Here the calculated volume per atom and maximum zone-centre phonon frequency without LO shift are shown for 12 crystals of two elements. The values come from WC calculations carried out in GPAW. Unlike the other columns, the mean atomic mass needs no calculation, since it is fixed by the formula alone.

```
crystal	volume per atom (Å³)	max. phonon at Γ, no LO shift (cm⁻¹)	mean atomic mass (u)
VH (rock salt)	7.50	1029	26.0
Li2O (antifluorite)	8.36	530	10.0
NbN (rock salt)	10.49	401	53.5
NaH (rock salt)	13.84	521	12.0
NbRh3 (Cu3Au type)	14.38	218	100.4
PdSe (NiAs type)	17.99	190	92.7
Mg3P2 (P-3m1)	19.26	337	27.0
PdTe (NiAs type)	21.06	184	117.0
SiGe (zinc blende)	21.44	409	50.4
SiSn (rock salt)	21.77	197	73.4
CaCl2 (Pnnm)	27.50	246	37.0
RbCl (P6_3/mmc)	43.59	126	60.5
```

The mean atomic mass mostly runs against the maximum zone-centre phonon frequency without LO shift, so that a higher maximum zone-centre phonon frequency without LO shift tends to come with a lower mean atomic mass. RbCl and NbRh3 are one counterexample. The maximum zone-centre phonon frequency without LO shift of NbRh3 (218 cm⁻¹) is higher than that of RbCl (126 cm⁻¹), but the mean atomic mass of NbRh3 (100.4 u) is higher than that of RbCl (60.5 u).

The comparison of NbN with CaCl2 gives a further exception. Although NbN reaches a higher maximum zone-centre phonon frequency without LO shift of 401 cm⁻¹, compared with 246 cm⁻¹ for CaCl2, its mean atomic mass (53.5 u) is higher than that of CaCl2 (37.0 u). At 1029 cm⁻¹, the maximum zone-centre phonon frequency without LO shift of VH is the highest in this set, while RbCl has the lowest maximum zone-centre phonon frequency without LO shift, 126 cm⁻¹.